**Crystals that contain oxygen: band gaps**

Below you will find 11 crystals that contain oxygen. Their band gaps were computed with PBE in VASP 6.6.1. We did not relax the structures with the same method. They had already been relaxed with PBEsol. The mean atomic mass in the table is not a calculated result. It follows directly from the formula.

| crystal | structure | band gap (eV) | mean atomic mass (u) |
|---|---|---|---|
| La2O3 | Ia-3 | 3.567 | 65 |
| AuBiO3 | Ama2 | 0.895 | 91 |
| Mg3MnZn2O6 | P3m1 | 0.000 | 30 |
| CaV2O6 | C2/m | 2.799 | 26 |
| LiCoO2 | R-3m | 1.094 | 24 |
| TiSi3O8 | C2 | 4.398 | 22 |
| HfW2GeO8 | Immm | 0.000 | 62 |
| SrCaScGeO6 | F-43m | 0.000 | 34 |
| Ti2SO | Imm2 | 0.000 | 36 |
| Mg3Zn2O5 | I4/mmm | 2.219 | 28 |
| SrCaO2 | P4/mmm | 3.295 | 40 |

We do not see any clear link between mean atomic mass and band gap for these crystals.